Substitution energy, maximum atomic spin moment and density of states near the Fermi level of zinc-doped crystals

We report here the substitution energy, maximum atomic spin moment and density of states near the Fermi level of 10 zinc-doped crystals, as calculated at the PBEsol level in VASP 6.6.1.

```
crystal     crystal structure                      defect  substitution energy (eV)  max. spin moment of an atom (μB)  DOS within 0.4 eV of the Fermi level (states/eV per atom)
Al4Co2NiIr             P4/mmm  Zn-doped, cell of 32 atoms                       1.5                              0.49                                                      0.395
Al9Co7                  Pm-3m  Zn-doped, cell of 32 atoms                       0.8                              0.21                                                      0.549
Fe9Co7                  Pm-3m  Zn-doped, cell of 32 atoms                       0.4                              2.66                                                      0.726
MnCrAs                 P4/nmm  Zn-doped, cell of 24 atoms                       0.6                              2.81                                                      0.859
FeIr4                    I4/m  Zn-doped, cell of 30 atoms                       0.1                              2.41                                                      0.933
Fe                        bcc  Zn-doped, cell of 32 atoms                       0.3                              2.15                                                      0.941
LuFe2             cubic Laves  Zn-doped, cell of 24 atoms                       0.1                              1.75                                                      0.951
Al2CoNi3                 P4mm  Zn-doped, cell of 24 atoms                       1.0                              1.02                                                      0.984
Fe2Ni                    Immm  Zn-doped, cell of 27 atoms                       0.1                              2.55                                                      1.013
NiPd                     R-3m  Zn-doped, cell of 32 atoms                      −1.1                              0.80                                                      1.405
```

In general, the density of states near the Fermi level tends to be lower where the substitution energy is higher. This tendency is not without exceptions. Zn-doped Al2CoNi3 has a higher substitution energy than Zn-doped Fe9Co7 (1.0 eV against 0.4 eV), yet its density of states near the Fermi level is higher (0.984 states/eV per atom against 0.726 states/eV per atom). Of the crystals in the table, 4 contain cobalt. Their mean density of states near the Fermi level is 0.663 states/eV per atom, whereas the remaining crystals average 1.017 states/eV per atom. The highest density of states near the Fermi level in the table is that of Zn-doped NiPd (1.405 states/eV per atom), and the lowest is that of Zn-doped Al4Co2NiIr (0.395 states/eV per atom).

Defect energies refer to neutral defects and to atoms exchanged with the pure elements.